## Computed density, effective hole mass and elastic constant C12 for crystals that contain germanium

Using the unnamed code at the rVV10 level, we calculated the density, effective hole mass and elastic constant C12 of 10 crystals that contain germanium. The table summarizes the results. The column of mean atomic mass is derived from the formula alone.

| crystal | structure | mean atomic mass (u) | density (g/cm³) | hole mass (mₑ) | C12 (GPa) |
|---|---|---|---|---|---|
| GeBi2Te4 | R-3m | 143.00 | 7.00 | 0.1 | 18 |
| ScGeSnSbSe5 | P3m1 | 83.66 | 5.30 | 0.5 | 28 |
| Sc2Ge2Se3S2 | P-3m1 | 59.58 | 4.29 | 0.7 | 29 |
| GeSn3I8 | R-3m | 120.33 | 4.94 | 0.8 | 12 |
| ScGeSb3S7 | P3m1 | 58.94 | 4.12 | 0.9 | 32 |
| Y2Ge2Te5 | P-3m1 | 106.79 | 5.51 | 1.2 | 18 |
| MgGe2Br6 | P-3m1 | 72.11 | 4.13 | 1.8 | 16 |
| Cr2SiGeSe6 | R3 | 67.85 | 4.92 | 2.2 | 31 |
| Cr2SiGeS6 | R3 | 39.71 | 3.37 | 2.2 | 36 |
| CdGe2Cl6 | P-3m1 | 52.26 | 3.37 | 2.3 | 19 |

Among these crystals, the elastic constant C12 of Cr2SiGeS6 is highest, at 36 GPa. That of GeSn3I8 is lowest, at 12 GPa. Crystals with a higher mean atomic mass tend to have a lower elastic constant C12. The trend does not hold for Cr2SiGeSe6 and CdGe2Cl6. Although the mean atomic mass of Cr2SiGeSe6 is higher (67.85 u versus 52.26 u), its elastic constant C12, 31 GPa, is higher than that of CdGe2Cl6, 19 GPa. Not all of these crystals are known to be synthesisable, and calculations alone cannot settle the question. Some exist only on paper.